The table lists formation energy, lattice parameter a and density for 15 crystals of space group F-43m that contain iridium, calculated with PBEsol in VASP 6.6.1.

| crystal | formation energy (eV/atom) | a (Å) | density (g/cm³) |
|---|---|---|---|
| Li2GaIr | -0.397 | 5.9171 | 8.8 |
| TiCu2Ir | -0.261 | 5.9590 | 11.5 |
| TiAlIrW | -0.354 | 6.1512 | 12.9 |
| MgZrInIr | -0.509 | 6.5584 | 9.9 |
| MgZrTlIr | -0.294 | 6.6019 | 11.8 |
| TiCu4Ir | -0.166 | 6.6606 | 11.1 |
| TiIr4Mo | -0.036 | 7.1773 | 16.4 |
| TiTaIr4 | -0.280 | 7.2112 | 17.7 |
| HfTiIr4 | -0.522 | 7.2625 | 17.3 |
| ScTiIr4 | -0.534 | 7.2674 | 14.9 |
| ZrTiIr4 | -0.533 | 7.2787 | 15.6 |
| ScZrIr4 | -0.714 | 7.3381 | 15.2 |
| YScIr4 | -0.755 | 7.4151 | 14.7 |
| SmScIr4 | -0.638 | 7.4387 | 15.6 |
| LaScIr4 | -0.653 | 7.5031 | 15.0 |

Sorting by formation energy roughly reverses the order by lattice parameter a, with smaller lattice parameters a mostly among crystals of higher formation energy. Not every pair fits. Although the formation energy of TiIr4Mo is higher than that of Li2GaIr (-0.036 eV/atom, -0.397 eV/atom), its lattice parameter a, 7.1773 Å, is larger than the 5.9171 Å of Li2GaIr. The formation energy ranges from -0.755 eV/atom for YScIr4 to -0.036 eV/atom for TiIr4Mo. Mean formation energy: -0.659 eV/atom for the 5 crystals that contain scandium, -0.335 eV/atom for the remaining ones.